The table below lists the calculated minimum optical phonon frequency, volume per atom and transverse speed of sound of 15 crystals of space group C2/m that contain sulfur, obtained with PET-OMat-S in UPET 0.3.1.

```
crystal     min. optical phonon at Γ (cm⁻¹)  volume per atom (Å³)  transverse speed of sound (km/s)
Ge6Te2Se3S                             −123                24.050                              2.12
ZrPt2SnS8                              −101                22.280                              2.10
Pt2MoSnS8                               −94                22.088                              2.07
Na2GePbS4                               −78                22.496                              2.14
TaPb2BiS6                               −75                25.419                              1.68
Sr3Nb2S7                                −28                24.048                              2.61
Pb3Se2S                                  10                29.020                              1.75
Pb5TeS4                                  12                28.653                              1.83
Pb5SeS4                                  29                27.647                              1.85
NaFeS2O8                                 55                13.055                              3.07
NaLiS2                                   69                19.233                              2.84
YS2                                      84                23.073                              2.80
Ca5SeS4                                 100                23.996                              3.61
Al2NiS4                                 109                16.748                              3.19
FeCo2S4                                 130                13.669                              3.29
```

The transverse speed of sound ranges from 1.68 km/s for TaPb2BiS6 up to 3.61 km/s for Ca5SeS4. Next, set volume per atom against transverse speed of sound. On the whole, the crystals with a larger volume per atom are those with a lower transverse speed of sound.

Sr3Nb2S7 runs against this trend. Its volume per atom is larger than that of Pt2MoSnS8 (24.048 Å³ against 22.088 Å³), yet its transverse speed of sound is higher (2.61 km/s against 2.07 km/s). Similar volume per atom does not guarantee similar transverse speed of sound, as Sr3Nb2S7 (24.048 Å³, 2.61 km/s) and Ca5SeS4 (23.996 Å³, 3.61 km/s) show. Averaged over the 5 crystals that contain lead, the transverse speed of sound comes to 1.85 km/s, compared with 2.77 km/s for the rest.

Before reading the table further, recall the convention: a phonon frequency listed as negative is imaginary. Such a frequency tells us that this form of the structure is not stable. Calculations of this kind do not show whether all of these crystals can be made, and some of them exist only on paper.